# Table of mean nearest-neighbour distance and minimum optical phonon frequency for crystals that contain copper

For 15 crystals that contain copper, we calculated the mean nearest-neighbour distance and minimum optical phonon frequency with LDA, using SIESTA. The results are collected in the table below. No calculation was needed for the mean atomic mass, which is given by the formula.

| crystal | structure | mean atomic mass (u) | mean nearest-neighbour distance (Å) | min. optical phonon at Γ (cm⁻¹) |
|---|---|---|---|---|
| CuAg | Pmmn | 86 | 2.613 | 78 |
| InCuSe2 | P3m1 | 84 | 2.433 | 33 |
| AlCuAgPt | Pmmm | 98 | 2.616 | 95 |
| CuCl | wurtzite | 49 | 2.264 | 30 |
| CaCuSO | Pmmm | 38 | 2.208 | −163 |
| In2NiCu | P2/m | 88 | 2.577 | 54 |
| Cu2ZnSnSe4 | I-42m | 78 | 2.416 | 53 |
| InCuO2 | P6_3/mmc | 53 | 1.897 | 25 |
| Al4NiCuIr2 | Cmmm | 77 | 2.505 | 82 |
| MgCu2 | cubic Laves | 50 | 2.556 | 125 |
| CuAgBr2 | P3m1 | 83 | 2.446 | 14 |
| Zn3CuSn2 | Pmm2 | 83 | 2.559 | 40 |
| CuAuPd4Sn2 | Pmmm | 115 | 2.757 | 63 |
| In3Cu2 | P-3m1 | 94 | 2.681 | 79 |
| InCuPI | I2_12_12_1 | 84 | 2.404 | 47 |

The highest minimum optical phonon frequency belongs to MgCu2, at 125 cm⁻¹. The lowest belongs to CaCuSO, at −163 cm⁻¹. In most cases, the crystal with the larger mean nearest-neighbour distance also has the higher minimum optical phonon frequency. An example that does not fit is CuAuPd4Sn2, whose mean nearest-neighbour distance (2.757 Å) is larger than that of MgCu2 (2.556 Å), although its minimum optical phonon frequency (63 cm⁻¹) is lower than that of MgCu2 (125 cm⁻¹). A further exception is In2NiCu compared with Al4NiCuIr2. The mean nearest-neighbour distance of In2NiCu is larger (2.577 Å versus 2.505 Å), while its minimum optical phonon frequency is lower (54 cm⁻¹ versus 82 cm⁻¹).

Newcomers sometimes read a negative entry in the phonon frequency table as an error. It is not. A negative value stands for an imaginary frequency, and that tells us the structure is not stable as given.